### Crystals of three elements: shear modulus, elastic constant C13 and density

We ran MACE-MPA-0 in MACE 0.3.16 on 12 crystals of three elements. What came out is the shear modulus, elastic constant C13 and density you see in the table.

| crystal | shear modulus (GPa) | C13 (GPa) | density (g/cm³) |
|---|---|---|---|
| TaCrN (P4/nmm) | 122.5 | 167.76 | 12.25 |
| Ti2Nb3N5 (R-3m) | 120.7 | 247.41 | 7.13 |
| ZrMoN2 (P4/mmm) | 91.3 | 155.15 | 7.90 |
| Fe2Ni3Pt3 (P-4m2) | 89.1 | 174.57 | 13.71 |
| ZrCoGe2 (P4/nmm) | 78.2 | 100.62 | 7.56 |
| LuCo4Ni (P-6m2) | 66.2 | 106.91 | 9.64 |
| MgZn2O3 (P6_3mc) | 42.3 | 91.05 | 4.56 |
| LaMg2Ge2 (P-3m1) | 25.6 | 24.83 | 4.34 |
| Zr3Sn3N8 (R3) | 23.9 | 69.48 | 5.51 |
| Ga3InSb4 (P3m1) | 23.6 | 24.74 | 5.38 |
| BaAu4P2 (R-3m) | 11.1 | 55.06 | 10.87 |
| Li6ZnCd (R-3m) | 9.5 | 3.14 | 2.57 |

Put the elastic constant C13 next to the density. Mostly, when one goes up, so does the other. Here's an exception. The elastic constant C13 of Ti2Nb3N5, 247.41 GPa, is higher than the 55.06 GPa of BaAu4P2. Even so, the density of Ti2Nb3N5 is lower: 7.13 g/cm³, where BaAu4P2 has 10.87 g/cm³.